Crystals of space group P-6m2 and their density of states near the Fermi level, degree of spin polarisation near the Fermi level and net spin moment per atom

Calculations with VASP 6.6.1 at the SCAN level have now been completed for 7 crystals of space group P-6m2, and the table gives their density of states near the Fermi level, degree of spin polarisation near the Fermi level and net spin moment per atom. The crystal structures used here had been relaxed beforehand with PBEsol. Mean atomic masses were taken from the formulas, not from the calculations.

```
crystal    DOS within 0.2 eV of the Fermi level (states/eV per atom)  degree of spin polarisation (%)  mean atomic mass (u)  net moment per atom (μB)
VAlHN2                                                           0.1                             6.26                 21.39                     0.172
VCo2Pt2Ge                                                        0.6                            23.70                105.27                     0.499
CrWN2                                                            0.6                            81.73                 65.96                     0.428
Co6WMo                                                           0.6                            22.10                 79.17                     0.418
VCo2Ir2Ge                                                        0.8                            11.19                104.31                     0.563
Fe2CoNi                                                          1.0                            73.37                 57.33                     1.942
InCo4Bi                                                          1.4                            77.78                 93.26                     0.848
```

- Ranked by density of states near the Fermi level, InCo4Bi stands at the top with 1.4 states/eV per atom and VAlHN2 at the bottom with 0.1 states/eV per atom.
- As a rule, a higher density of states near the Fermi level goes along with a larger net spin moment per atom in this table.
- For InCo4Bi and Fe2CoNi, things go the other way: InCo4Bi leads in density of states near the Fermi level with 1.4 states/eV per atom against 1.0 states/eV per atom, but its net spin moment per atom is smaller, at 0.848 μB compared with 1.942 μB.
- Averaged over the 3 crystals that contain vanadium, the density of states near the Fermi level is 0.5 states/eV per atom, compared with 0.9 states/eV per atom for all others.